## Data set on crystals of the NiAs type: volume per atom and density

This section reports the volume per atom and density of 13 crystals of the NiAs type. The values were calculated with SIESTA, using WC. Unlike the other columns, the mean atomic mass is obtained directly from the composition.

```
crystal	volume per atom (Å³)	mean atomic mass (u)	density (g/cm³)
PtTe	22.0	161.34	12.200
HgTe	26.9	164.09	10.122
InBi	30.5	161.90	8.812
NiSe	15.2	68.83	7.510
InSn	28.7	116.76	6.754
GaSn	24.1	94.22	6.496
MnSe	18.6	66.95	5.972
TiO	9.5	31.93	5.579
AlSn	23.6	72.85	5.122
ZrSi	20.2	59.65	4.910
MgSe	20.9	51.64	4.101
SiC	8.5	20.05	3.914
MgS	17.9	28.18	2.615
```

- When the crystals are compared in pairs, the one with the larger volume per atom usually also has the higher mean atomic mass.
- A counterexample is MgSe, whose volume per atom (20.9 Å³) is larger than that of NiSe (15.2 Å³) but whose mean atomic mass (51.64 u) is lower than the value for NiSe (68.83 u).
- A further exception is found for GaSn and PtTe: GaSn has the larger volume per atom (24.1 Å³ against 22.0 Å³), yet its mean atomic mass is lower than that of PtTe (94.22 u against 161.34 u).
- The smallest volume per atom was calculated for SiC, 8.5 Å³, whereas InBi reaches the largest volume per atom in the set, 30.5 Å³.